# Computed values of effective hole mass and effective electron mass for crystals that contain sulfur

The following table gives 6 crystals that contain sulfur together with their effective hole mass and effective electron mass, as obtained from PBEsol calculations run in PySCF. The structures themselves come from an earlier relaxation with PBE+D3(BJ), not from the method used for the properties. Do not mistake the mean atomic mass for a computed property, because it comes straight from the formula of each crystal.

| crystal | structure | hole mass (mₑ) | mean atomic mass (u) | electron mass (mₑ) |
|---|---|---|---|---|
| MoS2 | P6_3/mmc | 0.68 | 53.36 | 0.555 |
| PtSn2S6 | P-3m1 | 1.58 | 69.43 | 0.388 |
| PtSnS4 | P2/m | 0.45 | 73.67 | 0.462 |
| W3MoS8 | P-6m2 | 0.64 | 75.33 | 0.530 |
| W3MoSe4S4 | P3m1 | 0.74 | 90.97 | 0.547 |
| W3MoTe2Se4S2 | Pm | 0.85 | 106.89 | 0.532 |

There is no obvious tendency connecting effective electron mass and mean atomic mass in this table, so one cannot be used to guess the other. The effective electron mass is largest for MoS2 (0.555 mₑ) and smallest for PtSn2S6 (0.388 mₑ). The effective electron mass of W3MoS8, 0.530 mₑ, is close to the 0.532 mₑ of W3MoTe2Se4S2, but the two crystals are clearly apart in mean atomic mass, with 75.33 u and 106.89 u. Taking the mean effective electron mass of the 3 crystals that contain tungsten gives 0.536 mₑ, and the same mean for all the others gives 0.468 mₑ.